### Elastic constant C44, linear thermal expansion coefficient at 300 K and bulk modulus of crystals that contain strontium

Below are elastic constant C44, linear thermal expansion coefficient at 300 K and bulk modulus of 18 crystals that contain strontium. We calculated them with UPET 0.3.1 at the PET-OMAD-S level.

\begin{tabular}{lrrrr}
\hline
crystal & structure & C44 (GPa) & linear thermal expansion at 300 K (×10⁻⁶/K) & bulk modulus (GPa) \\
\hline
SrMg & CsCl type & 19.1 & 26.0 & 19.85 \\
SrPd5 & P6/mmm & 58.9 & 11.7 & 125.72 \\
SrGe2 & CdI2 type & 39.5 & 12.5 & 47.19 \\
NaSrP & P-62m & 31.7 & 18.9 & 38.12 \\
SrHBr & P4/nmm & 25.8 & 23.2 & 35.82 \\
SrAlGeH & P3m1 & 40.2 & 17.9 & 50.40 \\
Sr2H2BrCl & P4mm & 25.0 & 25.4 & 37.17 \\
SrClF & P4/nmm & 26.5 & 20.1 & 52.83 \\
SrIn2H2 & P-3m1 & 25.4 & 13.4 & 38.83 \\
SrAlSiH & P3m1 & 43.5 & 15.6 & 52.12 \\
Sr2FeH6 & Fm-3m & 27.7 & 11.4 & 49.30 \\
SrFe2P2 & I4/mmm & 56.1 & 11.1 & 89.91 \\
SrWO4 & I4\_1/a & 29.8 & 11.5 & 69.79 \\
SrGaSiH & P3m1 & 41.0 & 18.1 & 52.15 \\
SrWS4 & I4\_1/a & 15.1 & 15.6 & 37.40 \\
SrAu2Si2 & I4/mmm & 53.6 & 16.5 & 93.03 \\
SrHgO2 & R-3m & 6.3 & 9.9 & 60.33 \\
SrBr2 & fluorite & 6.1 & 27.7 & 30.26 \\
\hline
\end{tabular}

The bulk modulus tends to follow the elastic constant C44. Higher values of one mostly come with higher values of the other. An example against the trend: NaSrP has an elastic constant C44 of 31.7 GPa, SrHgO2 one of 6.3 GPa. The bulk modulus of NaSrP is 38.12 GPa, which is lower than 60.33 GPa for SrHgO2. The tendency also fails for SrGe2 and SrClF. SrGe2 has a higher elastic constant C44 than SrClF (39.5 GPa vs. 26.5 GPa). Its bulk modulus, however, is lower than that of SrClF (47.19 GPa vs. 52.83 GPa). The 3 crystals that contain bromine have a mean bulk modulus of 34.42 GPa. The others average 58.46 GPa.